The table holds calculated band gaps for 7 crystals of space group P-4m2. The method was LDA, and the program was FLEUR. Before these calculations, the structures had been relaxed with r2SCAN. The mean atomic mass was worked out from the formula. It is not a result of the calculations.

| crystal | band gap (eV) | mean atomic mass (u) |
|---|---|---|
| In2BiSb | 0.000 | 140.09 |
| Al2GaInSb4 | 0.281 | 90.69 |
| HfSiC2 | 0.000 | 57.65 |
| ZrSiC2 | 0.000 | 35.83 |
| Si7Ge | 0.430 | 33.65 |
| TiSiC2 | 0.291 | 24.99 |
| AlBN2 | 2.560 | 16.45 |

The band gap and the mean atomic mass mostly move in opposite ways. A crystal with a larger band gap usually has a lower mean atomic mass. The trend has exceptions. One is Al2GaInSb4. Its band gap is 0.281 eV, above the 0.000 eV of ZrSiC2. But its mean atomic mass, 90.69 u, is higher than the 35.83 u of ZrSiC2.